For 11 crystals of space group Pnma, the heat capacity at 300 K and maximum zone-centre phonon frequency without LO shift were calculated with PBEsol, using VASP. The results are gathered in the table below.

```
crystal  isobaric heat capacity at 300 K (J/(K·mol of atoms))  max. phonon at Γ, no LO shift (cm⁻¹)
TiPtSi                                                  22.34                                 451.7
Sr2Si                                                   24.48                                 230.6
Sr2Sn                                                   24.85                                 139.5
ZrPdSi                                                  22.80                                 367.0
Sr2Ge                                                   24.89                                 152.0
TiPdSi                                                  22.35                                 411.0
NbPtSi                                                  23.17                                 430.0
TiNiSi                                                  22.02                                 436.1
TiB                                                     18.01                                 787.3
ZrSi                                                    22.21                                 402.7
CuAsS                                                   23.12                                 366.0
```

The heat capacity at 300 K ranges from 18.01 J/(K·mol of atoms) for TiB to 24.89 J/(K·mol of atoms) for Sr2Ge. Crystals with a higher heat capacity at 300 K tend to have a lower maximum zone-centre phonon frequency without LO shift. An exception is NbPtSi. Its heat capacity at 300 K (23.17 J/(K·mol of atoms)) is higher than that of ZrPdSi (22.80 J/(K·mol of atoms)), while its maximum zone-centre phonon frequency without LO shift (430.0 cm⁻¹) is higher than that of ZrPdSi (367.0 cm⁻¹). In TiNiSi 22.02 J/(K·mol of atoms), TiPdSi 22.35 J/(K·mol of atoms), TiPtSi 22.34 J/(K·mol of atoms), where only one element changes down a group, we might expect a steady trend in the heat capacity at 300 K, but there is none.